### Results for crystals of two elements: volume per atom and minimum direct gap

For 10 crystals of two elements, I calculated the volume per atom and minimum direct gap with rSCAN in VASP, and the results are in the table below. As for the mean atomic mass, that is taken from the formula rather than calculated.

| crystal | structure | mean atomic mass (u) | volume per atom (Å³) | minimum direct gap (eV) |
|---|---|---|---|---|
| TiSe2 | Pbcn | 69 | 22.06 | 0.3 |
| Si3Sn | P3m1 | 51 | 23.52 | 0.3 |
| SiSn | wurtzite | 73 | 27.34 | 0.4 |
| SnSe2 | Fd-3m | 92 | 27.22 | 0.8 |
| CdO2 | Pa-3 | 48 | 12.56 | 1.9 |
| CsO | Immm | 74 | 26.25 | 2.2 |
| TlCl | CsCl type | 120 | 28.09 | 2.5 |
| CaSe | rock salt | 60 | 26.15 | 3.4 |
| P3N5 | Imm2 | 20 | 9.26 | 3.9 |
| BeO | P4_2/mnm | 13 | 7.08 | 8.1 |

Broadly speaking, a crystal with a larger volume per atom also has a higher mean atomic mass, but the pattern is not strict. Si3Sn doesn't follow this. Its volume per atom is larger than that of TiSe2 (23.52 Å³ against 22.06 Å³), yet its mean atomic mass, 51 u, is lower than the 69 u of TiSe2. On average, the volume per atom is 15.30 Å³ for the 3 crystals that contain oxygen and 23.38 Å³ for the others.